**Band gap and density of crystals of space group Imm2 that contain zinc**

The table holds calculated band gap and density for 9 crystals of space group Imm2 that contain zinc. The method was PBEsol, and the program was the unnamed code. Whether all of these crystals can be made is not shown by calculations of this kind. Some exist only on paper.

| crystal | band gap (eV) | density (g/cm³) |
|---|---|---|
| LaCeZn4 | 0.000 | 7.3 |
| Zn2CuO3 | 0.000 | 5.8 |
| EuZn2AlPt | 0.000 | 8.9 |
| Mg2Zn2CdO5 | 0.855 | 4.9 |
| Zn4CdTe4Se | 0.987 | 5.7 |
| MgZn4O5 | 1.009 | 5.2 |
| Mg2Zn2CdSe5 | 1.365 | 4.6 |
| Mg2Zn2CdTe5 | 1.365 | 4.9 |
| Mg2Zn2CdS5 | 2.047 | 3.5 |

Compare Zn2CuO3 with Zn4CdTe4Se. The density is almost equal, 5.8 g/cm³ and 5.7 g/cm³. But the band gap is 0.000 eV for Zn2CuO3 and 0.987 eV for Zn4CdTe4Se. Sort the crystals by density. The band gap then mostly falls. So a higher density tends to mean a smaller band gap. The trend fails for MgZn4O5 and Mg2Zn2CdO5. Their density values are 5.2 g/cm³ and 4.9 g/cm³. Their band gap values are 1.009 eV and 0.855 eV. The band gap of MgZn4O5 is larger, although its density is higher. 5 crystals in the table contain magnesium. Their mean band gap is 1.328 eV. The other crystals have a mean band gap of 0.247 eV.